**Band gaps across crystals of space group C2/m**

The table lists the band gaps of 11 crystals of space group C2/m, calculated with LDA in GPAW 26.7.0. Prior to these calculations, all structures were relaxed using r2SCAN+D3(BJ). Unlike the other columns, the mean atomic mass is determined by the formula alone.

| crystal | band gap (eV) | mean atomic mass (u) |
|---|---|---|
| Zr2TiSe6 | 0.00 | 78 |
| TaPt2Te6 | 0.00 | 149 |
| InCuBr4 | 0.32 | 83 |
| Sb2TeSe2 | 0.00 | 106 |
| TeCl | 0.54 | 82 |
| SiBr3 | 3.80 | 67 |
| Sb2Se3 | 0.37 | 96 |
| Ge3As2P | 0.37 | 66 |
| Zr2Sn3Se10 | 0.00 | 89 |
| MoSeS | 0.81 | 69 |
| ZrHfSe4 | 0.21 | 98 |

Band gap and mean atomic mass broadly run against each other in this set, with a larger band gap usually matched by a lower mean atomic mass. The tendency does not hold for Sb2Se3 compared with Zr2TiSe6. Although the band gap of Sb2Se3 is larger, 0.37 eV as opposed to 0.00 eV, its mean atomic mass of 96 u is higher than the 78 u of Zr2TiSe6.